## Crystals that contain antimony: density and mean nearest-neighbour distance

The numbers below are calculated, not measured. They give density and mean nearest-neighbour distance for 14 crystals that contain antimony, from SevenNet-0 runs in SevenNet 0.13.0. I didn't calculate the mean atomic mass. It's taken from the formula of each crystal.

```
crystal	structure	density (g/cm³)	mean atomic mass (u)	mean nearest-neighbour distance (Å)
BaSb2O6	P-31m	5.37	53.0	2.10
AlB2SbP2	P3m1	3.83	38.7	2.13
TaSn2SbO6	I4/m	7.20	63.6	2.15
Ca2Cd2SbAsI2	Fmm2	3.80	94.4	2.79
GaIn2SbAs2	P3m1	5.31	95.2	2.65
CuSbSe2	R3m	5.26	85.8	2.53
Zn2Sn2SbAsP2	P1	5.02	78.4	2.48
CeSb	rock salt	6.72	130.9	3.19
Mn2AlSb	P2_1	7.16	64.7	2.56
Ba2Sr2BiSb	Imm2	5.09	130.1	3.47
AuSn2Sb2	Aea2	8.38	135.6	2.88
Al2B2SbAsP2	Cm	3.82	41.8	2.15
SbO2	fluorite	6.99	51.3	2.28
TiGeSb	P4/nmm	7.03	80.8	2.75
```

The largest mean nearest-neighbour distance in the table belongs to Ba2Sr2BiSb (3.47 Å). The smallest belongs to BaSb2O6 (2.10 Å). If you sort by mean nearest-neighbour distance, the mean atomic mass mostly rises along with it. A larger mean nearest-neighbour distance tends to mean a higher mean atomic mass. The trend breaks for Ba2Sr2BiSb and AuSn2Sb2. Their mean nearest-neighbour distances are 3.47 Å and 2.88 Å, their mean atomic masses 130.1 u and 135.6 u. So Ba2Sr2BiSb has the larger mean nearest-neighbour distance but a lower mean atomic mass.